The following table summarizes the band gap, density of states near the Fermi level and formation energy of 18 crystals of space group I4_1/amd, as calculated with VASP at the r2SCAN level.

| crystal | band gap (eV) | DOS within 0.2 eV of the Fermi level (states/eV per atom) | formation energy (eV/atom) |
|---|---|---|---|
| La2BiTe | 0.0 | 0.5 | −1.606 |
| InCuSe2 | 0.0 | 0.4 | −0.353 |
| Al2Ni | 0.0 | 0.4 | −0.389 |
| RuO2 | 0.0 | 0.6 | −1.000 |
| IrO2 | 0.0 | 0.6 | −0.629 |
| ThPb | 0.0 | 0.9 | −0.369 |
| AuO2 | 0.0 | 0.3 | 0.244 |
| BiO2 | 0.0 | 0.2 | −1.014 |
| Ge2Sn | 0.0 | 0.0 | 0.053 |
| LaSi2 | 0.0 | 0.4 | −0.711 |
| CaSi2 | 0.0 | 0.2 | −0.395 |
| Ta2CN | 0.0 | 0.4 | −0.885 |
| Al2Ir | 0.0 | 0.4 | −0.633 |
| NbO2 | 0.0 | 0.2 | −2.777 |
| MgCuO2 | 0.0 | 0.3 | −1.831 |
| CrB | 0.0 | 0.5 | −0.396 |
| MoB | 0.0 | 0.3 | −0.520 |
| WB | 0.0 | 0.3 | −0.368 |

For the crystals in the table, the density of states near the Fermi level gives no clear indication of the formation energy. The lowest formation energy is obtained for NbO2, with −2.777 eV/atom, and the highest for AuO2, with 0.244 eV/atom.